Listed below are 15 crystals that contain oxygen and their band gap and mean nearest-neighbour distance, each computed in the unnamed code with r2SCAN.

| crystal | structure | band gap (eV) | mean nearest-neighbour distance (Å) |
|---|---|---|---|
| Sc3GaO | Pm-3m | 0.000 | 2.3479 |
| HfTiCO | P4/mmm | 0.000 | 2.2058 |
| Ba2TaInO6 | P4/mmm | 1.018 | 2.1812 |
| YAuSO | R3m | 1.819 | 2.1657 |
| PbZrO3 | R3m | 3.578 | 2.1083 |
| KNa2CuO2 | I4mm | 2.014 | 2.1066 |
| BaSb2O6 | P-31m | 3.789 | 2.0773 |
| LaTaO4 | Cmc2_1 | 3.885 | 2.0209 |
| Na2Cu2TeO6 | C2/m | 1.610 | 2.0082 |
| GdTaO4 | P2/c | 4.495 | 1.9817 |
| ZrHfSiGeO8 | Pmmm | 2.215 | 1.9173 |
| LiScO2 | P6_3/mmc | 4.344 | 1.8543 |
| Sr2SeSO6 | P-1 | 4.010 | 1.8181 |
| TiGeO4 | F-43m | 4.874 | 1.7427 |
| WSiO5 | I4mm | 2.100 | 1.7115 |

In general, the mean nearest-neighbour distance is smaller where the band gap is larger. Compare GdTaO4 and WSiO5: the band gap is larger for GdTaO4 (4.495 eV against 2.100 eV), whereas the mean nearest-neighbour distance of GdTaO4 is larger (1.9817 Å against 1.7115 Å). This does not follow the tendency. Of the crystals listed, Sc3GaO has the largest mean nearest-neighbour distance, 2.3479 Å, and WSiO5 has the smallest mean nearest-neighbour distance, 1.7115 Å.